Computed defect formation energy and gap between filled and empty levels: point defects in crystals that contain carbon

The defect formation energy and gap between filled and empty levels of 10 point defects in crystals that contain carbon in this table come from PBEsol calculations in ABINIT 10.8.3.

| crystal | crystal structure | defect | defect formation energy (eV) | gap between filled and empty levels (eV) |
|---|---|---|---|---|
| ZrSiC2 | P3m1 | Si-on-Zr antisite (site 3 of 3), cell of 36 atoms | 0.0 | 0.28 |
| TiSiC2 | P3m1 | Ti-on-Si antisite (site 2 of 2), −1.5% biaxial strain in the (0001) plane, cell of 32 atoms | 0.7 | 1.01 |
| Si3PbC4 | Pmm2 | C vacancy (next to 2 Si), cell of 31 atoms | 0.7 | 0.00 |
| SnC | P6_3mc | C vacancy (site 1 of 2), cell of 31 atoms | 1.9 | 0.00 |
| Si2CO6 | C2 | H interstitial, cell of 37 atoms | 1.9 | 1.66 |
| Si8Ge3C5 | P-4 | Si vacancy (4-fold site), cell of 31 atoms | 2.5 | 0.00 |
| Si4SnC5 | I-4 | C vacancy (next to 3 Si and 1 Sn), cell of 29 atoms | 3.2 | 0.45 |
| SiC | P3m1 | C vacancy (site 2 of 5), cell of 39 atoms | 3.4 | 0.00 |
| Ga2CS | R3m | Ga interstitial, cell of 29 atoms | 3.8 | 0.00 |
| Si2SnC3 | P3m1 | C-on-Si antisite (site 2 of 2), cell of 54 atoms | 4.6 | 0.62 |

- In this table the gap between filled and empty levels and the defect formation energy show no clear relation.
- The defect formation energy is highest for the C-on-Si antisite in Si2SnC3, at 4.6 eV, and lowest for the Si-on-Zr antisite in ZrSiC2, at 0.0 eV.
- Mean defect formation energy: 3.2 eV for the 3 crystals that contain tin, 1.9 eV for the rest.

The defects are neutral. Their energies refer to atoms exchanged with the pure elements.